# Table: net spin moments per atom of crystals of two elements

Here are net spin moments per atom for 9 crystals of two elements. None of these are measured. They were calculated with LDA in FLEUR. Before these calculations, the structures had been relaxed with rVV10. The mean atomic mass does not depend on the method. It follows from the formula.

| crystal | net moment per atom (μB) | mean atomic mass (u) |
|---|---|---|
| VSe2 (CdI2 type) | 0.1 | 69.63 |
| VTe2 (CdI2 type) | 0.3 | 102.05 |
| NiCl2 (P4/mmm) | 0.4 | 43.20 |
| MoSe2 (Pa-3) | 0.6 | 84.63 |
| MoTe2 (Pa-3) | 0.6 | 117.05 |
| CrTe2 (CdI2 type) | 0.8 | 102.40 |
| FeTe (P4/nmm) | 1.0 | 91.72 |
| CoCl2 (R-3m) | 1.0 | 43.28 |
| MnCl2 (P4/mmm) | 1.6 | 41.95 |

In this table, net spin moment per atom and mean atomic mass show no clear relation. MnCl2 has the largest net spin moment per atom, at 1.6 μB. VSe2 has the smallest, at 0.1 μB.